The values in the following table, the net spin moments per atom of 18 crystals that contain iron, were obtained from HSE06 calculations in VASP. The calculations use crystal structures that had already been relaxed with another method, PBE. The mean atomic mass listed here follows from the formula and is not an outcome of the calculations.

| crystal | net moment per atom (μB) | mean atomic mass (u) |
|---|---|---|
| FeSe (rock salt) | 2.00 | 67.41 |
| FePb (P2_13) | 1.45 | 131.52 |
| FeSi (zinc blende) | 1.22 | 41.97 |
| AlFePN (P3m1) | 1.17 | 31.95 |
| Fe2BiSbO6 (Cm) | 1.00 | 53.84 |
| LaFeO3 (cubic perovskite) | 1.00 | 48.55 |
| Li4Mn3FeAs4O16 (Pm) | 0.68 | 28.72 |
| K3Fe2Cl7 (I4/mmm) | 0.67 | 39.76 |
| Li2MnFeAs2O8 (Pmc2_1) | 0.64 | 28.75 |
| LiFeAsO4 (Pnma) | 0.57 | 28.81 |
| TaFeSn2O6 (P4/mmm) | 0.50 | 57.02 |
| La2AlFeO6 (R-3) | 0.30 | 45.66 |
| FeCoF4 (Cmmm) | 0.17 | 31.80 |
| LuFe2O4 (C2/m) | 0.00 | 50.09 |
| Ga2FeSe4 (I-42m) | 0.00 | 73.03 |
| CaFeSO (Cmc2_1) | 0.00 | 36.00 |
| ScFe2BiO6 (R3) | 0.00 | 46.16 |
| InFe2BiO6 (R3) | 0.00 | 53.15 |

AlFePN and FeCoF4 have nearly the same mean atomic mass, 31.95 u and 31.80 u, but clearly different net spin moments per atom, 1.17 μB and 0.17 μB. For these crystals, there is no evident connection between the mean atomic mass and the net spin moment per atom. Calculations like these cannot confirm that every one of these crystals is obtainable, and a number of them exist only on paper.